Lattice parameter c, lattice parameter b and shear modulus across crystals of space group Cc that contain oxygen

Here are 7 crystals of space group Cc that contain oxygen. We calculated their lattice parameter c, lattice parameter b and shear modulus with PBEsol, using GPAW.

| crystal | c (Å) | b (Å) | shear modulus (GPa) |
|---|---|---|---|
| TiSiN2O | 5.09 | 5.8161 | 44 |
| TiGeN2O | 5.25 | 6.0151 | 37 |
| ZrSiN2O | 5.36 | 5.6610 | 47 |
| AlInO3 | 5.41 | 6.0798 | 39 |
| HfGeN2O | 5.42 | 6.2007 | 30 |
| Ge2PNO | 5.62 | 6.1973 | 38 |
| SiGeAs2O | 6.10 | 6.3429 | 25 |

Put the shear modulus next to the lattice parameter b. Mostly, when one goes up, the other goes down. Here's an exception. The shear modulus of AlInO3, 39 GPa, is higher than the 37 GPa of TiGeN2O. Even so, the lattice parameter b of AlInO3 is larger: 6.0798 Å, where TiGeN2O has 6.0151 Å.

Which crystal has the highest shear modulus? That's ZrSiN2O, at 47 GPa. The lowest belongs to SiGeAs2O, at 25 GPa. Now group them. Crystals that contain germanium: 4 of them, mean shear modulus 32 GPa. All the others: mean shear modulus 43 GPa.